Point defects in crystals that contain platinum: gap between filled and empty levels and defect formation energy from calculations

For 8 point defects in crystals that contain platinum we calculated the gap between filled and empty levels and defect formation energy with r2SCAN in GPAW, and the table collects the results.

| crystal | crystal structure | defect | gap between filled and empty levels (eV) | defect formation energy (eV) |
|---|---|---|---|---|
| TiPtSn | half-Heusler | Ti-on-Pt antisite, cell of 24 atoms | 0.00 | 4.23 |
| ZrTiPt2Sn2 | R3m | Pt-on-Ti antisite, cell of 24 atoms | 0.00 | 3.69 |
| PtP2 | Pa-3 | P vacancy, cell of 23 atoms | 0.11 | 3.68 |
| PtSnSeS3 | Ima2 | S-on-Pt antisite, cell of 24 atoms | 0.72 | 3.10 |
| Li2PtH4 | I4/mmm | Pt vacancy, cell of 27 atoms | 1.61 | 3.00 |
| ZrPtSi | Pnma | Pt-on-Zr antisite, cell of 24 atoms | 0.00 | 2.73 |
| KPt2S3 | R-3m | Pt-on-S antisite, cell of 24 atoms | 1.35 | 2.62 |
| HfPtSi | Pnma | Pt-on-Si antisite, cell of 24 atoms | 0.00 | 1.35 |

Knowing the defect formation energy of a crystal here doesn't let you guess its gap between filled and empty levels. There is no clear pattern between them.

We treat the defects as neutral, and the energies refer to exchanging atoms with the pure elements.